For 6 hafnium vacancies in crystals that contain selenium we calculated the outward shift of the neighbours, maximum shift of a host atom and density of states near the Fermi level with r2SCAN+D3(BJ), running VASP, and the results are summarised below.

```
crystal	crystal structure	defect	mean outward shift of neighbours (Å)	max. shift of a host atom (Å)	DOS within 0.4 eV of the Fermi level (states/eV per atom)
HfTeSe	P3m1	Hf vacancy, cell of 26 atoms	0.1	0.486	0.21
Hf4TeSe7	P3m1	Hf vacancy (site 4 of 4), cell of 35 atoms	-0.1	0.198	0.29
HfTiSe4	P-3m1	Hf vacancy, cell of 23 atoms	0.0	0.034	0.44
HfPtTe2Se2	P3m1	Hf vacancy, cell of 23 atoms	0.1	0.365	0.30
ZrHfTeSe3	P3m1	Hf vacancy, cell of 23 atoms	0.1	0.445	0.19
HfTaSe4	P-3m1	Hf vacancy, cell of 23 atoms	0.0	0.024	0.59
```

- In most cases a crystal with a larger maximum shift of a host atom has a lower density of states near the Fermi level.
- Compare the Hf vacancy in HfTeSe and the Hf vacancy in ZrHfTeSe3: 0.486 Å against 0.445 Å for the maximum shift of a host atom, but 0.21 states/eV per atom against 0.19 states/eV per atom for the density of states near the Fermi level, so the density of states near the Fermi level of the Hf vacancy in HfTeSe is higher despite its larger maximum shift of a host atom.
- Of these crystals, the Hf vacancy in HfTaSe4 has the highest density of states near the Fermi level, at 0.59 states/eV per atom, whilst the Hf vacancy in ZrHfTeSe3 has the lowest density of states near the Fermi level, at 0.19 states/eV per atom.